Calculations with LDA in FLEUR MaX-R8.1 were carried out for 9 crystals of space group P-3m1, and the resulting minimum direct gaps are tabulated below. Structures relaxed beforehand with r2SCAN were used. Unlike the other values, the mean atomic mass is obtained from the formula alone.

```
crystal    mean atomic mass (u)  minimum direct gap (eV)
La2O3                     65.16                     3.82
SrAg2Se2                  92.26                     0.28
LaLuSc2O6                 49.98                     3.00
La2Se3                   102.95                     1.80
CaBe2As2                  41.59                     1.27
La2S3                     74.80                     2.19
CaZn2As2                  64.14                     0.29
SrAg2S2                   73.50                     0.59
SrAg2Te2                 111.71                     0.63
```

No clear relation between the minimum direct gap and the mean atomic mass is seen in this table. For SrAg2S2 0.59 eV, SrAg2Se2 0.28 eV, SrAg2Te2 0.63 eV, differing only in one element taken down a group, no consistent direction of the minimum direct gap is found.